**Maximum atomic spin moment and gap between filled and empty levels of nitrogen vacancies**

For 10 nitrogen vacancies, we calculated the maximum atomic spin moment and gap between filled and empty levels with r2SCAN, using VASP. The results are collected in the table below. Prior to these calculations, the structures were relaxed with PBEsol.

| crystal | crystal structure | defect | max. spin moment of an atom (μB) | gap between filled and empty levels (eV) |
|---|---|---|---|---|
| LiH2N | I-4 | N vacancy, cell of 31 atoms | 0.074 | 0.90 |
| YAl4GaN6 | Cm | N vacancy (site 1 of 6), cell of 35 atoms | 0.168 | 0.74 |
| HfSi5N8 | I-4 | N vacancy (next to 3 Si), cell of 27 atoms | 0.197 | 0.73 |
| ScAl2GaN4 | Pm | N vacancy (next to 1 Al, 1 Ga and 2 Sc), +3% biaxial strain in the (010) plane, cell of 31 atoms | 0.153 | 0.68 |
| MgSiN2 | I-42d | N vacancy, cell of 31 atoms | 0.135 | 0.55 |
| AlN | rock salt | N vacancy, +0.8% biaxial strain in the (111) plane, cell of 31 atoms | 0.034 | 0.00 |
| ZnSiN2 | R3m | N vacancy (next to 3 Si and 1 Zn), −1.2% biaxial strain in the (0001) plane, cell of 27 atoms | 0.110 | 0.00 |
| Al2Ga3N5 | Cm | N vacancy (site 3 of 5), cell of 29 atoms | 0.109 | 0.00 |
| ScAl5N6 | Cm | N vacancy (site 1 of 6), cell of 35 atoms | 0.242 | 0.00 |
| Si3N4 | P31c | N vacancy (site 4 of 4), cell of 27 atoms | 0.118 | 0.00 |

Sorting the crystals by maximum atomic spin moment does not bring any clear order into their gaps between filled and empty levels.